### Mean nearest-neighbour distance and formation energy of crystals that contain nickel: calculated values

I calculated the mean nearest-neighbour distance and formation energy of 19 crystals that contain nickel with PET-OMat-S, using UPET, and the values are collected below.

\begin{tabular}{lrr}
\hline
crystal & mean nearest-neighbour distance (Å) & formation energy (eV/atom) \\
\hline
Al3CoNiRh (Immm) & 2.498 & -0.7442 \\
ZrHfAl2Ni2 (Amm2) & 2.571 & -0.6476 \\
TiGaNi (P-62m) & 2.510 & -0.5501 \\
Al8Co3Ni (Pm-3m) & 2.448 & -0.3374 \\
Al5NiPt (R3m) & 2.619 & -0.3344 \\
Al2Ni (CdI2 type) & 2.476 & -0.3162 \\
AlNi3C (Pm-3m) & 2.037 & -0.1938 \\
Co3Ni4Ge4 (P3m1) & 2.367 & -0.1824 \\
AlNi2Ru (Heusler) & 2.524 & -0.1568 \\
Al5Ni (C2/m) & 2.661 & -0.1427 \\
AlNiCuW (P4mm) & 2.527 & -0.1337 \\
FeNi2Pt (Cmmm) & 2.591 & -0.1017 \\
InNi3 (Cu3Au type) & 2.639 & -0.0495 \\
Fe4Co3Ni (Cmmm) & 2.458 & -0.0210 \\
Fe2CoNi (Pmm2) & 2.454 & 0.0154 \\
Co2NiIr (Pmm2) & 2.526 & 0.0162 \\
Al3In3Ni2 (P2/m) & 2.649 & 0.0324 \\
NiRu2Mo (P2/m) & 2.557 & 0.2061 \\
InNi9Sn2 (P-6m2) & 2.479 & 0.3196 \\
\hline
\end{tabular}

In this table I see no clear relation between the formation energy and the mean nearest-neighbour distance. InNi9Sn2 has the highest formation energy in the table (0.3196 eV/atom), and Al3CoNiRh has the lowest formation energy (-0.7442 eV/atom). Taking the 3 crystals that contain indium separately, I get a mean formation energy of 0.1008 eV/atom. The other crystals average -0.2265 eV/atom.